We computed band gaps with HSE06@PBE in GPAW 26.7.0 for 16 crystals that contain molybdenum, and the table gives the results. Before these calculations, the crystal structures were relaxed with a different method, PBEsol. Unlike the other columns, the mean atomic mass needs no calculation, since the formula fixes it. Calculations of this kind don't tell us whether all of these crystals can be made. Some of them exist only on paper.

```
crystal            mean atomic mass (u)  band gap (eV)
BaMoSe4 (I4_1/a)                   91.5           1.21
W3MoO12 (P4mm)                     52.5           1.81
WMoO6 (Pmma)                       47.0           1.84
MoTe3O12 (Im-3m)                   41.9           2.01
WMoO6 (P42_12)                     47.0           2.11
WMo2TeO12 (Cm)                     43.5           2.35
Tl2MoO6 (P-31m)                    66.7           2.47
K3MoF6 (Fm-3m)                     32.7           3.00
Al2MoO6 (P-31m)                    27.3           3.38
In6MoO12 (R-3)                     51.4           3.67
Li12WMoN8 (P-4m2)                  21.6           4.18
Li2HfMoO6 (R3)                     38.4           4.35
HfMo2O8 (C2/c)                     45.3           4.70
Li2MoO4 (spinel)                   24.8           5.80
KLiMoO4 (Cm)                       29.4           5.83
Na4WMoO8 (F-43m)                   35.7           6.38
```

The largest band gap in the table belongs to Na4WMoO8 (6.38 eV), the smallest to BaMoSe4 (1.21 eV). On the whole, a crystal with a larger band gap usually has a lower mean atomic mass. The tendency does not hold for In6MoO12 compared with MoTe3O12. Although the band gap of In6MoO12 is larger, at 3.67 eV against 2.01 eV, its mean atomic mass of 51.4 u is higher than the 41.9 u of MoTe3O12. A further counterexample: HfMo2O8 has a larger band gap than K3MoF6, 4.70 eV compared with 3.00 eV, and still its mean atomic mass (45.3 u) is higher than that of K3MoF6 (32.7 u). If we split the table, the 4 crystals that contain lithium average 5.04 eV in band gap, the remaining ones 2.91 eV.